Results for crystals that contain manganese: maximum atomic spin moment and degree of spin polarisation near the Fermi level

For 9 crystals that contain manganese, the maximum atomic spin moment and degree of spin polarisation near the Fermi level were calculated with LDA using CP2K. The results are collected in the following table. The crystal structures had been relaxed with PBEsol beforehand. The mean atomic mass in the table is not a calculated result but follows directly from the chemical formula. Calculations of this kind do not show whether all of these crystals can be made. Some of them exist only on paper.

| crystal | max. spin moment of an atom (μB) | mean atomic mass (u) | degree of spin polarisation (%) |
|---|---|---|---|
| MnCrBi2 (Pnnm) | 3.8 | 131.22 | 22.71 |
| MnGaCu2Se4 (I-4) | 4.2 | 70.95 | 99.89 |
| MnFeCo2 (Imm2) | 3.0 | 57.16 | 1.43 |
| Mn2GaCo4Si (R-3m) | 3.0 | 55.43 | 86.02 |
| MnCu2SnS4 (I-42m) | 4.4 | 53.62 | 27.78 |
| MnCrAsP (P3m1) | 2.5 | 53.21 | 9.42 |
| MnCo2Si (Heusler) | 3.2 | 50.22 | 98.52 |
| Mn3Si (Pm-3n) | 0.7 | 48.22 | 42.61 |
| MnCrB8 (C2/m) | 0.5 | 19.34 | 32.19 |

Ordering the crystals by maximum atomic spin moment shows that the mean atomic mass mostly follows. Those with a larger maximum atomic spin moment usually have a higher mean atomic mass. Against this tendency, MnCu2SnS4 has a larger maximum atomic spin moment than MnCrBi2 (4.4 μB and 3.8 μB) but a lower mean atomic mass (53.62 u and 131.22 u). Among the entries, MnCu2SnS4 has the largest maximum atomic spin moment, at 4.4 μB, and MnCrB8 has the smallest maximum atomic spin moment, at 0.5 μB.